Point defects in crystals that contain oxygen: maximum atomic spin moment and distance to the site's neighbours

For 17 point defects in crystals that contain oxygen, we calculated the maximum atomic spin moment and distance to the site's neighbours. The calculations used PBEsol and were carried out in Quantum ESPRESSO.

| crystal | crystal structure | defect | max. spin moment of an atom (μB) | mean distance to neighbours (Å) |
|---|---|---|---|---|
| NaLiMn2O4 | Pmm2 | 25% Ni | 3.1 | 1.8592 |
| VO2 | P4_2/mnm | Sb-doped, cell of 24 atoms | 1.0 | 1.9945 |
| GeO2 | P4_2/mnm | N-doped, cell of 24 atoms | 0.6 | 1.9180 |
| CaZn3O4 | Amm2 | 25% N | 0.6 | 2.0620 |
| Al3InO6 | R3 | 16.7% N | 0.6 | 2.0180 |
| Si3GeO8 | C2/m | 6.25% N | 0.5 | 1.8259 |
| YTaO4 | P2_1 | N-doped, cell of 24 atoms | 0.5 | 2.3350 |
| LiNbO3 | R3c | Ga-doped, cell of 40 atoms | 0.4 | 1.9808 |
| GeC3O8 | C2 | 12.5% N | 0.4 | 1.4572 |
| Cu2O | Pn-3m | Ni-doped, cell of 24 atoms | 0.4 | 1.8195 |
| La3YO6 | P3m1 | As-doped, cell of 30 atoms | 0.4 | 2.8178 |
| HfTiO4 | P2_12_12 | 12.5% F | 0.4 | 2.1879 |
| Zn2CdO3 | P6_3mc | As-doped, cell of 36 atoms | 0.3 | 2.4960 |
| NbInO4 | P2/c | Sn-doped, cell of 24 atoms | 0.2 | 2.0719 |
| SiO2 | P3_221 | 16.7% Ga | 0.2 | 1.8256 |
| ZnHgO2 | P3m1 | N-doped, cell of 36 atoms | 0.2 | 1.9987 |
| AlInCu2O4 | P2/m | N-doped, cell of 32 atoms | 0.1 | 1.9679 |

In this table, the distance to the site's neighbours and the maximum atomic spin moment show no clear relation. Among the crystals, 3 contain germanium. Their mean distance to the site's neighbours is 1.7337 Å, compared with 2.1025 Å for the others.